Crystals with the wurtzite structure: calculated maximum zone-centre phonon frequency without LO shift and lattice parameter c

For 9 crystals with the wurtzite structure, the maximum zone-centre phonon frequency without LO shift and lattice parameter c were calculated with LAK in VASP. The results are given in the following table.

```
crystal  max. phonon at Γ, no LO shift (cm⁻¹)   c (Å)
InN                                     565.4  5.7849
AlAs                                    368.5  6.6556
InAs                                    200.3  7.2018
BP                                      823.9  5.3132
GaN                                     690.9  5.2369
BN                                     1149.7  4.2253
AlP                                     446.6  6.3762
BAs                                     708.4  5.6261
GaAs                                    281.5  6.7022
```

The lattice parameter c tends to decrease as the maximum zone-centre phonon frequency without LO shift increases. Crystals whose maximum zone-centre phonon frequency without LO shift is higher mostly show a smaller lattice parameter c. The tendency is not followed by BP and GaN. Here BP has the higher maximum zone-centre phonon frequency without LO shift, 823.9 cm⁻¹ compared with 690.9 cm⁻¹, while its lattice parameter c of 5.3132 Å is larger than the value of 5.2369 Å for GaN. The 3 crystals that contain boron have a mean maximum zone-centre phonon frequency without LO shift of 894.0 cm⁻¹, compared with 425.5 cm⁻¹ for the remaining crystals.